**Surface energy and mean nearest-neighbour distance of films with (11-20) faces**

The surface energy and mean nearest-neighbour distance of 15 films with (11-20) faces are listed in the table below. All values were calculated at the PET-OMat-S level with UPET.

| crystal | crystal structure | film | surface energy (J/m²) | mean nearest-neighbour distance (Å) |
|---|---|---|---|---|
| Ga2AsN(11-20) | P3m1 | 5.4 Å | 0.3 | 2.052 |
| In2AsP(11-20) | R3m | 4.3 Å | 0.4 | 2.554 |
| Ga3In2P5(11-20) | R3m | 4.0 Å | 0.5 | 2.377 |
| Al2AsP(11-20) | R3m | 3.9 Å | 0.6 | 2.342 |
| GaBN2(11-20) | R3m | 7.2 Å | 0.8 | 1.612 |
| YAl2Ge2(11-20) | P-3m1 | 6.4 Å | 0.8 | 2.636 |
| Al5AsP4(11-20) | R3m | 5.8 Å | 0.9 | 2.361 |
| InNi4Sb(11-20) | P-6m2 | 6.4 Å | 1.0 | 2.550 |
| MgSiN2(11-20) | R3m | 4.6 Å | 1.3 | 1.769 |
| WMoN2(11-20) | P6_3/mmc | 5.7 Å | 2.0 | 2.082 |
| HfNbN2(11-20) | P-6m2 | 4.6 Å | 2.1 | 2.073 |
| CoRh(11-20) | R-3m | 7.8 Å | 2.3 | 2.518 |
| FeNi(11-20) | R-3m | 5.0 Å | 2.3 | 2.419 |
| NbN(11-20) | WC type | 4.4 Å | 2.7 | 2.113 |
| ZrTaC2(11-20) | R-3m | 4.8 Å | 3.2 | 2.195 |

No clear relation between the surface energy and the mean nearest-neighbour distance is apparent in this table. Of all entries, ZrTaC2(11-20) shows the highest surface energy (3.2 J/m²) and Ga2AsN(11-20) the lowest (0.3 J/m²).